Calculated electron affinity, surface energy, minimum direct gap and ionisation energy of films with (110) faces

The table below gathers 14 films with (110) faces and gives their electron affinity, surface energy, minimum direct gap and ionisation energy, all calculated with r2SCAN in VASP.

| crystal | crystal structure | film | electron affinity (eV) | surface energy (J/m²) | minimum direct gap (eV) | ionisation energy (eV) |
|---|---|---|---|---|---|---|
| KCl(110) | CsCl type | 7.9 Å | 0.804 | 0.239 | 5.0 | 5.806 |
| K2NaAlF6(110) | Fm-3m | 11.5 Å | 1.439 | 0.601 | 6.4 | 7.871 |
| H4BrN(110) | P-43m | 11.2 Å | 1.460 | 0.206 | 4.4 | 5.858 |
| Rb2Se(110) | antifluorite | 23.0 Å | 1.509 | 0.243 | 2.1 | 3.481 |
| MgO(110) | rock salt | 10.4 Å | 2.152 | 2.519 | 2.7 | 4.826 |
| NaNO2(110) | Imm2 | 6.1 Å | 2.960 | 0.167 | 3.1 | 6.066 |
| Na3Sb(110) | Fm-3m | 8.0 Å | 3.251 | 0.468 | 0.5 | 3.632 |
| ZnTe(110) | zinc blende | 17.1 Å | 3.346 | 0.324 | 2.1 | 5.399 |
| PbTe(110) | rock salt | 11.4 Å | 4.177 | 0.406 | 0.7 | 4.684 |
| Zn2CdO3(110) | I4/mmm | 6.7 Å | 4.220 | 0.616 | 1.4 | 5.066 |
| CdSe(110) | zinc blende | 10.9 Å | 4.307 | 0.366 | 1.6 | 5.949 |
| BeSnAs2(110) | I-42d | 7.9 Å | 4.485 | 0.833 | 1.1 | 5.195 |
| HgSe(110) | zinc blende | 8.7 Å | 4.707 | 0.165 | 0.8 | 5.538 |
| GaP(110) | zinc blende | 5.8 Å | 4.965 | 0.975 | 1.1 | 5.648 |

Na3Sb(110) has the smallest minimum direct gap in the table (0.5 eV), and K2NaAlF6(110) the largest (6.4 eV). There is a general trend linking the two properties. Crystals whose minimum direct gap is larger mostly have an electron affinity that is smaller. Not every crystal follows suit. Although CdSe(110) exceeds Na3Sb(110) in minimum direct gap, with 1.6 eV against 0.5 eV, its electron affinity of 4.307 eV is larger than that of Na3Sb(110), which is 3.251 eV. Another counterexample comes from BeSnAs2(110) and PbTe(110). Although BeSnAs2(110) has a larger minimum direct gap (1.1 eV versus 0.7 eV), its electron affinity is larger than that of PbTe(110), at 4.485 eV against 4.177 eV.